The 19 crystals of space group P1 in the table come with their mean nearest-neighbour distance, band gap and effective electron mass. These are r2SCAN results from VASP 6.6.1. The mean atomic mass follows directly from each formula.

| crystal | mean nearest-neighbour distance (Å) | band gap (eV) | electron mass (mₑ) | mean atomic mass (u) |
|---|---|---|---|---|
| Mg3ZnSi2Ge2O12 | 1.747 | 3.784 | 0.415 | 27 |
| Si6Ge3Sn3N16 | 1.768 | 3.123 | 0.345 | 35 |
| LuYSiGeO7 | 1.776 | 4.970 | 0.462 | 43 |
| MgZnSiGeN4 | 1.844 | 3.484 | 0.289 | 31 |
| MgZnIn2Si2N6 | 1.851 | 2.257 | 0.269 | 38 |
| Sc2TaNbO8 | 1.944 | 3.494 | 3.446 | 41 |
| Ge2SnS4O2 | 1.990 | 1.880 | 0.416 | 47 |
| Al7GaP4N4 | 2.024 | 0.565 | 0.420 | 27 |
| Mg3ZnCd4O8 | 2.024 | 1.202 | 0.228 | 45 |
| Sc3Al2InN6 | 2.097 | 1.855 | 0.532 | 32 |
| Rb8SiGeO8 | 2.174 | 3.035 | 0.425 | 51 |
| Li4SiGeS6 | 2.221 | 3.045 | 1.302 | 27 |
| Ga6In2SbAsP6 | 2.400 | 1.045 | 0.104 | 64 |
| Zn4TeSe2S | 2.420 | 1.350 | 0.146 | 72 |
| ZnCdSn2As2P2 | 2.470 | 0.532 | 0.045 | 78 |
| AlIn3As2P2 | 2.476 | 1.142 | 0.082 | 73 |
| Ga4Te5Se | 2.541 | 1.127 | 0.272 | 100 |
| Zr3HfS8 | 2.543 | 1.042 | 0.679 | 59 |
| AlGaInSb3 | 2.686 | 0.731 | 0.073 | 96 |

The band gap ranges from 0.532 eV for ZnCdSn2As2P2 to 4.970 eV for LuYSiGeO7. A larger band gap mostly goes with a smaller mean nearest-neighbour distance here. Zn4TeSe2S and Al7GaP4N4 go against this tendency. Zn4TeSe2S has the larger band gap (1.350 eV against 0.565 eV), but its mean nearest-neighbour distance is larger (2.420 Å against 2.024 Å).